# Crystals that contain chlorine: band gaps from calculation

The table lists the calculated band gaps of 12 crystals that contain chlorine, obtained at the G0W0@LDA level with ABINIT 10.8.3. The atomic positions and cells came from an earlier relaxation with r2SCAN. The mean atomic mass in the table was not a result of the calculations. It followed directly from the chemical formula.

| crystal | structure | mean atomic mass (u) | band gap (eV) |
|---|---|---|---|
| TlCl | rock salt | 120 | 3.951 |
| CsPbBr2Cl | P4/mmm | 107 | 2.765 |
| Ba2TlPCl2 | P-6m2 | 97 | 1.427 |
| CsPbCl3 | cubic perovskite | 89 | 3.398 |
| InCl | rock salt | 75 | 2.599 |
| CsGeBrCl2 | Cm | 71 | 2.664 |
| CsCdCl3 | cubic perovskite | 70 | 3.582 |
| CsGeCl3 | R3m | 62 | 3.538 |
| RbCl | rock salt | 60 | 7.748 |
| NaCdCl3 | cubic perovskite | 48 | 3.942 |
| CaCl2 | rutile | 37 | 8.136 |
| LiCl | rock salt | 21 | 8.970 |

No crystal in the table exceeded the band gap of LiCl, which came to 8.970 eV, and none fell below the 1.427 eV of Ba2TlPCl2. Where the mean atomic mass was higher, the band gap was usually smaller. Not every pair followed this tendency. TlCl had the higher mean atomic mass (120 u against 71 u for CsGeBrCl2), yet its band gap was larger: 3.951 eV against 2.664 eV.